Calculated volume per atom and density of crystals of space group P4/mmm

We calculated the volume per atom and density of 16 crystals of space group P4/mmm. The method was PBE, and the program was the unnamed code. The results are in the table. The mean atomic mass was not a result of the calculations. It followed from the formula.

```json
[
  {"crystal": "TaAl3N4", "mean atomic mass (u)": 39.74, "volume per atom (Å³)": 9.3, "density (g/cm³)": 7.10},
  {"crystal": "Sc3AlN4", "mean atomic mass (u)": 27.23, "volume per atom (Å³)": 10.9, "density (g/cm³)": 4.17},
  {"crystal": "CdC3", "mean atomic mass (u)": 37.11, "volume per atom (Å³)": 11.0, "density (g/cm³)": 5.60},
  {"crystal": "TiB2", "mean atomic mass (u)": 23.16, "volume per atom (Å³)": 12.0, "density (g/cm³)": 3.20},
  {"crystal": "TiRu4Ge", "mean atomic mass (u)": 87.46, "volume per atom (Å³)": 14.3, "density (g/cm³)": 10.19},
  {"crystal": "Si3Ge", "mean atomic mass (u)": 39.22, "volume per atom (Å³)": 16.3, "density (g/cm³)": 3.99},
  {"crystal": "PdGe4", "mean atomic mass (u)": 79.39, "volume per atom (Å³)": 19.6, "density (g/cm³)": 6.71},
  {"crystal": "Zr4W", "mean atomic mass (u)": 109.75, "volume per atom (Å³)": 22.6, "density (g/cm³)": 8.07},
  {"crystal": "Sc5Al", "mean atomic mass (u)": 41.96, "volume per atom (Å³)": 23.0, "density (g/cm³)": 3.03},
  {"crystal": "Ta5Br3", "mean atomic mass (u)": 143.06, "volume per atom (Å³)": 23.8, "density (g/cm³)": 10.00},
  {"crystal": "Ge3Sn2", "mean atomic mass (u)": 91.06, "volume per atom (Å³)": 25.1, "density (g/cm³)": 6.02},
  {"crystal": "Sr5AlO2", "mean atomic mass (u)": 62.14, "volume per atom (Å³)": 27.1, "density (g/cm³)": 3.81},
  {"crystal": "CaHf", "mean atomic mass (u)": 109.28, "volume per atom (Å³)": 27.7, "density (g/cm³)": 6.55},
  {"crystal": "LaTlCl4", "mean atomic mass (u)": 80.85, "volume per atom (Å³)": 30.8, "density (g/cm³)": 4.35},
  {"crystal": "CaF", "mean atomic mass (u)": 29.54, "volume per atom (Å³)": 34.6, "density (g/cm³)": 1.42},
  {"crystal": "Sr2Ca", "mean atomic mass (u)": 71.77, "volume per atom (Å³)": 53.0, "density (g/cm³)": 2.25}
]
```

The highest density belonged to TiRu4Ge. It came to 10.19 g/cm³. The lowest belonged to CaF, at 1.42 g/cm³. A higher mean atomic mass generally went with a higher density. This was a tendency, not a strict rule. The tendency failed for LaTlCl4 and TaAl3N4. LaTlCl4 had a higher mean atomic mass (80.85 u against 39.74 u). But its density of 4.35 g/cm³ was lower than the 7.10 g/cm³ of TaAl3N4. The atoms of LaTlCl4 were heavier, yet LaTlCl4 was the less dense crystal. Its atoms took up more room: 30.8 Å³ per atom against 9.3 Å³ for TaAl3N4. Density is mean atomic mass over volume per atom. The extra room more than made up for the mass.